**Effective electron masses for a set of crystals that contain arsenic**

In the table below, 8 crystals that contain arsenic are listed together with their effective electron masses, which were calculated with PBE using CP2K 2026.2. All calculations were performed on structures previously relaxed with r2SCAN. Unlike the other columns, the mean atomic mass was not calculated but derived from the formula.

| crystal | mean atomic mass (u) | electron mass (mₑ) |
|---|---|---|
| Al6SbAs3P2 (Cm) | 47.53 | 0.330 |
| GaB5Sb2As4 (Cm) | 55.58 | 0.382 |
| Al6As5P (Pm) | 47.29 | 0.317 |
| Al3Sb2As (Cm) | 66.56 | 0.106 |
| Al3Ga3Sb4As2 (Cm) | 77.25 | 0.100 |
| CrAsO4 (Cmcm) | 31.82 | 0.751 |
| K4ZnAsP (R3m) | 46.81 | 0.267 |
| Al2InAs2P (I-4m2) | 58.27 | 0.104 |

A larger effective electron mass tends to go with a lower mean atomic mass in this table. An exception is found in GaB5Sb2As4 and K4ZnAsP: GaB5Sb2As4 has the larger effective electron mass of the two (0.382 mₑ against 0.267 mₑ), yet its mean atomic mass is higher than that of K4ZnAsP (55.58 u against 46.81 u).